Table of formation energy and effective electron mass for crystals that contain aluminium

The following table contains the formation energy and effective electron mass of 14 crystals that contain aluminium. These values were obtained by calculation with PBE, run in VASP.

```
crystal	structure	formation energy (eV/atom)	electron mass (mₑ)
ScAlCl6	R-3	-1.7333	1.311
ScTa2AlO8	Imm2	-3.0199	0.900
Sr4AlSbO8	C2/m	-2.5994	0.484
LuScAl2O6	P3m1	-3.0609	0.422
Al2O3	Pbcn	-2.9273	0.355
Al5BN6	P3m1	-1.2069	0.348
Al5InN6	Cm	-1.1070	0.270
SrAlGaTe4	I222	-0.7839	0.251
Al3GaPN3	P6_3mc	-0.8632	0.194
Al5SbAs4	R3m	-0.3981	0.097
Al8GaInSb10	Cm	-0.1549	0.072
Al6GaSb7	R3m	-0.1651	0.066
Al3In3As5P	P3m1	-0.3410	0.051
Al3Ga4As7	R3m	-0.4024	0.043
```

- The formation energy ranged from -3.0609 eV/atom for LuScAl2O6 to -0.1549 eV/atom for Al8GaInSb10.
- A lower formation energy was usually found in the crystals whose effective electron mass was larger.
- This tendency did not hold for ScAlCl6 and LuScAl2O6. Although ScAlCl6 had the larger effective electron mass (1.311 mₑ against 0.422 mₑ), its formation energy of -1.7333 eV/atom was higher than the -3.0609 eV/atom of LuScAl2O6.
- For the 4 crystals in the table that contain oxygen, the formation energy averaged -2.9019 eV/atom. The remaining crystals averaged -0.7156 eV/atom.